**Calculated work function and surface energy of films that contain platinum**

The table below lists the work function and surface energy of 13 films that contain platinum, all of which were calculated with PBEsol in VASP.

| crystal | crystal structure | film | work function (eV) | surface energy (J/m²) |
|---|---|---|---|---|
| PtTe2(11-20) | CdI2 type | 4.1 Å | 4.24 | 0.7 |
| Pt2Bi3Sb(0001) | R-3 | 11.9 Å | 4.14 | 1.0 |
| YPtSb(110) | half-Heusler | 9.2 Å | 3.61 | 1.3 |
| CdPt3(111) | Cu3Au type | 6.9 Å | 5.18 | 1.5 |
| PtSi(010) | Pnma | 5.4 Å | 4.88 | 1.7 |
| Co3Pd2PtO6(100) | C2/m | 4.9 Å | 4.93 | 1.8 |
| Cu4Pt(10-11) | R-3m | 9.1 Å | 4.84 | 1.9 |
| MnCoNiPt(110) | Pmm2 | 4.3 Å | 5.01 | 2.1 |
| Cu3Pt2(10-11) | R-3m | 4.6 Å | 5.24 | 2.1 |
| HfPtGe(110) | half-Heusler | 8.6 Å | 4.20 | 2.2 |
| Co3Pt(111) | Cu3Au type | 6.2 Å | 5.27 | 2.2 |
| PtIr(11-20) | R-3m | 8.2 Å | 5.28 | 2.7 |
| PtIr3(010) | Pmmn | 3.8 Å | 5.87 | 3.0 |

Crystals with a larger work function tend to have a higher surface energy as well, although the trend is not strict. One pair that departs from this trend is CdPt3(111) and HfPtGe(110). Although the work function of CdPt3(111) is larger (5.18 eV compared with 4.20 eV), its surface energy of 1.5 J/m² is lower than the 2.2 J/m² found for HfPtGe(110).

Although the work function is almost identical for Pt2Bi3Sb(0001) (4.14 eV) and HfPtGe(110) (4.20 eV), their surface energy differs markedly, at 1.0 J/m² against 2.2 J/m². The calculated work function reaches its largest value for PtIr3(010), namely 5.87 eV, and its smallest for YPtSb(110), namely 3.61 eV.